## Calculated minimum direct gaps for crystals that contain chlorine

We ran HSE06 calculations in PySCF on 19 crystals that contain chlorine, and the table shows the resulting minimum direct gaps. Structure relaxation was done separately with PBE before the calculations shown here. While the other values are calculated, the mean atomic mass is read off from the composition given by the formula.

| crystal | structure | mean atomic mass (u) | minimum direct gap (eV) |
|---|---|---|---|
| LiCl | zinc blende | 21.2 | 7.15 |
| LiCl | wurtzite | 21.2 | 7.13 |
| CsClO4 | F-43m | 38.7 | 7.09 |
| RbClO4 | F-43m | 30.8 | 6.99 |
| KClO4 | F-43m | 23.1 | 6.91 |
| RbCl | rock salt | 60.5 | 6.06 |
| CsK3Cl4 | Pm-3m | 49.0 | 5.82 |
| LaCl3 | P6_3/m | 61.3 | 5.68 |
| K3BrCl2 | P-6m2 | 44.7 | 5.45 |
| Rb3BrCl2 | P-6m2 | 67.9 | 5.38 |
| CsTlBrCl | P4mm | 113.2 | 3.66 |
| KCdCl3 | cubic perovskite | 51.6 | 3.48 |
| Cs2PdCl4 | P4/mmm | 73.4 | 3.19 |
| TlCl | rock salt | 119.9 | 3.16 |
| CsPbI2Cl | Pmmm | 125.9 | 3.14 |
| Rb2PdCl4 | P4/mmm | 59.9 | 3.11 |
| Tl2PdCl4 | P4/mmm | 93.9 | 2.86 |
| CsSnI2Cl | Pmmm | 108.2 | 2.47 |
| Ag3BrCl2 | P-6m2 | 79.1 | 1.54 |

On the whole, the mean atomic mass runs against the minimum direct gap: where the minimum direct gap is larger, the mean atomic mass tends to be lower. The tendency does not hold for CsTlBrCl and Rb2PdCl4. Although the minimum direct gap of CsTlBrCl is larger (3.66 eV against 3.11 eV), its mean atomic mass is higher than that of Rb2PdCl4 (113.2 u against 59.9 u). TlCl and Ag3BrCl2 also go against the tendency. The minimum direct gap of TlCl is larger at 3.16 eV, compared with 1.54 eV for Ag3BrCl2, but its mean atomic mass is higher, 119.9 u against 79.1 u.